Below are the defect formation energy and maximum gap near the Fermi level of 11 point defects in crystals that contain tin. They were calculated, not measured. The method was r2SCAN, and the program was VASP 6.6.1.

| crystal | crystal structure | defect | defect formation energy (eV) | max. gap near the Fermi level (eV) |
|---|---|---|---|---|
| Ba4Zr3SnO12 | P4/mmm | O vacancy (site 2 of 5), cell of 39 atoms | 7.1 | 2.5 |
| Hf2GeSnO8 | Immm | O vacancy (next to 1 Ge, 1 Hf and 1 Sn), cell of 35 atoms | 4.9 | 1.7 |
| SiGeSn2O8 | Immm | O vacancy (next to 1 Ge, 1 Si and 1 Sn), cell of 23 atoms | 4.3 | 2.2 |
| MgZnSnO4 | Imma | Zn-on-Mg antisite, cell of 28 atoms | 2.6 | 2.0 |
| HfGe2SnO8 | I-4 | H interstitial, cell of 25 atoms | 2.1 | 2.9 |
| SnPb6Se6S | R3m | Pb vacancy (site 4 of 6), cell of 41 atoms | 1.9 | 0.6 |
| Cd3Cu2Sn3O8 | C2 | Cd-on-Sn antisite (site 1 of 2), cell of 32 atoms | 1.2 | 0.7 |
| Cs2SnI6 | Fm-3m | I vacancy, cell of 35 atoms | 0.9 | 1.9 |
| Cu2ZnSnS4 | I-4 | Cu vacancy (site 2 of 2), cell of 31 atoms | 0.9 | 0.8 |
| SnSeS | Imma | Se-on-S antisite, cell of 24 atoms | 0.1 | 0.7 |
| TiPtSn | half-Heusler | O interstitial, cell of 25 atoms | −0.5 | 0.4 |

The largest maximum gap near the Fermi level in the table belongs to the H interstitial in HfGe2SnO8, with 2.9 eV. The smallest belongs to the O interstitial in TiPtSn, with 0.4 eV. The maximum gap near the Fermi level and the defect formation energy tend to rise together. This holds for most, though not necessarily all, entries. An exception appears with the H interstitial in HfGe2SnO8 and the O vacancy in Hf2GeSnO8. With 2.9 eV, the H interstitial in HfGe2SnO8 has the larger maximum gap near the Fermi level, while the O vacancy in Hf2GeSnO8 has 1.7 eV. The defect formation energy of the H interstitial in HfGe2SnO8, 2.1 eV, is lower than the 4.9 eV of the O vacancy in Hf2GeSnO8. A further counterexample is the I vacancy in Cs2SnI6 compared with the Pb vacancy in SnPb6Se6S. The maximum gap near the Fermi level of the I vacancy in Cs2SnI6 is 1.9 eV. The maximum gap near the Fermi level of the Pb vacancy in SnPb6Se6S is 0.6 eV. Even so, the defect formation energy of the I vacancy in Cs2SnI6 is lower: 0.9 eV for the I vacancy in Cs2SnI6 against 1.9 eV for the Pb vacancy in SnPb6Se6S. The mean maximum gap near the Fermi level is 2.0 eV for the 6 crystals that contain oxygen. For the rest it is 0.9 eV.

Each defect is neutral. Its energy counts exchanged atoms against the pure elements.